We calculated the lattice parameter a and maximum atomic spin moment of 6 crystals of the WC type with PBEsol in VASP 6.6.1. The results are collected in the table below. The mean atomic mass in the table is not a result of the calculations. It follows directly from the chemical formula.

| crystal | a (Å) | max. spin moment of an atom (μB) | mean atomic mass (u) |
|---|---|---|---|
| CoRu | 2.61 | 0.9 | 80.0 |
| MnPd | 2.81 | 3.7 | 80.7 |
| GdN | 3.35 | 6.8 | 85.6 |
| HfV | 3.02 | 1.0 | 114.7 |
| HfCr | 3.04 | 2.1 | 115.2 |
| CoIr | 2.65 | 1.5 | 125.6 |

The lattice parameter a is largest for GdN, at 3.35 Å, and smallest for CoRu, at 2.61 Å. The table shows a tendency for the maximum atomic spin moment to increase with the lattice parameter a. Some crystals do not fit this tendency. HfV and MnPd do not follow this tendency. HfV has the larger lattice parameter a (3.02 Å against 2.81 Å), but its maximum atomic spin moment is smaller (1.0 μB against 3.7 μB).